### Survey of lattice parameter a and density in crystals of space group P3m1 that contain iodine

For this screening we calculated the lattice parameter a and density of 11 crystals of space group P3m1 that contain iodine using PET-MAD-S 1.6 as implemented in UPET 0.3.1, and the results are collected in the table.

| crystal | a (Å) | density (g/cm³) |
|---|---|---|
| Au2ICl | 4.2756 | 7.7 |
| Pb2SbI | 4.5891 | 6.7 |
| Cu2ICl | 4.0405 | 5.2 |
| Ag2ICl | 4.4817 | 5.1 |
| Zn2AsI | 4.1607 | 5.0 |
| Cd2PI | 4.3822 | 5.0 |
| LiCuIBr | 4.2467 | 4.3 |
| Mg2PI | 4.0448 | 3.4 |
| Ca2AsI | 4.4396 | 3.4 |
| Na4PI2N | 4.2925 | 3.1 |
| Li2ICl | 4.2184 | 2.8 |

Sorting by density leaves the lattice parameter a without a clear pattern. The lattice parameter a spans from 4.0405 Å for Cu2ICl up to 4.5891 Å for Pb2SbI.